For 6 crystals of space group I4mm that contain palladium I calculated the maximum atomic spin moment and degree of spin polarisation near the Fermi level with PBE, using VASP 6.6.1, and collected the results below. The mean atomic mass column isn't a calculated result. It follows directly from the formula.

| crystal | max. spin moment of an atom (μB) | degree of spin polarisation (%) | mean atomic mass (u) |
|---|---|---|---|
| CoPdPt | 2.01 | 63.57 | 120.1 |
| Mn2Ag3Pd3 | 3.99 | 8.57 | 94.1 |
| Fe2Co2Pd3 | 2.88 | 65.00 | 78.4 |
| CoNiPd | 1.85 | 69.11 | 74.7 |
| Co3Ni2Pd2 | 1.85 | 73.52 | 72.4 |
| PrInPdO4 | 1.67 | 86.68 | 60.9 |

Degree of spin polarisation near the Fermi level and mean atomic mass tend to move in opposite directions here. The crystals with a higher degree of spin polarisation near the Fermi level mostly show a lower mean atomic mass. CoPdPt and Mn2Ag3Pd3 go against this. CoPdPt has the higher degree of spin polarisation near the Fermi level of the two (63.57 % against 8.57 %), yet its mean atomic mass is higher: 120.1 u against 94.1 u.